Below, 8 crystals that contain copper are compared by their bulk modulus and volume per atom. Every entry is a calculated result, obtained with PBEsol in the unnamed code.

| crystal | structure | bulk modulus (GPa) | volume per atom (Å³) |
|---|---|---|---|
| Cu2AgSn3 | R-3c | 85.63 | 19.7 |
| CuPd5Sn6 | P-3m1 | 117.54 | 19.5 |
| Ti2CuAg | P4/mmm | 132.95 | 15.0 |
| TiTaCu2 | P-6m2 | 151.12 | 14.5 |
| Zn2NiCu | Pmmm | 153.37 | 11.9 |
| Al3NiCuPt | Amm2 | 156.92 | 13.3 |
| TiTaCu2 | Heusler | 175.94 | 14.3 |
| Cr6Cu2CN | Fm-3m | 261.35 | 10.6 |

The volume per atom ranges from 10.6 Å³ for Cr6Cu2CN to 19.7 Å³ for Cu2AgSn3. Where the volume per atom is larger, the bulk modulus is mostly lower. The tendency does not hold for TiTaCu2 (Heusler) and Zn2NiCu: TiTaCu2 (Heusler) has the larger volume per atom, 14.3 Å³ against 11.9 Å³, but a higher bulk modulus, 175.94 GPa against 153.37 GPa.